# Antimony-doped crystals compared by change in volume per atom and distance to the site's neighbours

The table lists 15 antimony-doped crystals with their change in volume per atom and distance to the site's neighbours. We calculate all values with PBEsol in Quantum ESPRESSO.

| crystal | crystal structure | defect | change in volume (%) | mean distance to neighbours (Å) |
|---|---|---|---|---|
| KBiF6 | P4_2/mcm | Sb-doped, cell of 32 atoms | -1.2 | 1.9112 |
| TiSiO4 | P2 | Sb-doped, cell of 36 atoms | -0.5 | 1.9691 |
| GeSn3O8 | Pmmm | Sb-doped, cell of 24 atoms | 1.8 | 2.0399 |
| Si3Ge3N8 | P-6 | Sb-doped, cell of 28 atoms | 4.1 | 2.0419 |
| Ga2CuSiN4 | P-6m2 | Sb-doped, cell of 32 atoms | 3.3 | 2.0570 |
| MoC | NiAs type | Sb-doped, cell of 36 atoms | 1.5 | 2.2907 |
| AlNi | CsCl type | Sb-doped, cell of 32 atoms | 2.1 | 2.5444 |
| Si5Ge | C2/m | Sb-doped, cell of 36 atoms | 1.4 | 2.5823 |
| Ge3Pb | P6_3mc | Sb-doped, cell of 32 atoms | -0.2 | 2.6692 |
| TiPdGe | P-62m | Sb-doped, cell of 27 atoms | 2.1 | 2.6770 |
| GeSn | zinc blende | Sb-doped, cell of 32 atoms | 0.9 | 2.6953 |
| SiGe4Sn3 | P-43m | Sb-doped, cell of 32 atoms | 2.7 | 2.7066 |
| Cd2SeS | P3m1 | Sb-doped, cell of 36 atoms | 1.0 | 2.7283 |
| InAs | zinc blende | Sb-doped, cell of 32 atoms | 1.4 | 2.7641 |
| Cd3Se2S | P-3m1 | Sb-doped, cell of 24 atoms | 2.8 | 2.8670 |

In this table the change in volume per atom and the distance to the site's neighbours show no clear relation. At the top of the change in volume per atom scale stands Sb-doped Si3Ge3N8, with 4.1 %. At the bottom stands Sb-doped KBiF6, with -1.2 %.